This table contains calculated values of the bulk modulus, formation energy and Young's modulus for 17 crystals of space group R3 that contain oxygen. The calculations were made with MACE-MPA-0 in MACE.

| crystal | bulk modulus (GPa) | formation energy (eV/atom) | Young's modulus (GPa) |
|---|---|---|---|
| Zn2Cd2Ge3SnO12 | 85 | −1.62 | 85.44 |
| ScRuBi2O6 | 96 | −1.78 | 106.93 |
| Ti2ZnCdO6 | 157 | −2.47 | 129.70 |
| Sc2TiBiO6 | 137 | −2.91 | 132.20 |
| La2LuAlO6 | 132 | −3.42 | 135.08 |
| TiIn3O6 | 143 | −2.01 | 137.98 |
| YGa2BiO6 | 123 | −2.22 | 143.52 |
| NaZr2BiO6 | 111 | −2.72 | 145.17 |
| LaSc2InO6 | 123 | −3.04 | 149.15 |
| ScGaIn6O12 | 156 | −1.98 | 168.22 |
| ScAlGaBiO6 | 139 | −2.47 | 174.48 |
| Mg2Zn2Ge3SnO12 | 155 | −1.97 | 177.27 |
| ScGaO3 | 141 | −2.73 | 184.75 |
| Ga3InO6 | 178 | −1.90 | 197.38 |
| Al2GaBiO6 | 162 | −2.32 | 205.24 |
| MgCdGeSnO6 | 169 | −1.85 | 213.88 |
| LuAl6GaO12 | 209 | −3.05 | 283.55 |

The formation energy and the Young's modulus do not appear to be related in any clear way here. A similar formation energy does not imply a similar Young's modulus: LaSc2InO6 and LuAl6GaO12 have −3.04 eV/atom and −3.05 eV/atom but 149.15 GPa and 283.55 GPa. Some of these crystals are hypothetical, and calculations of this kind do not show whether all of them can be made.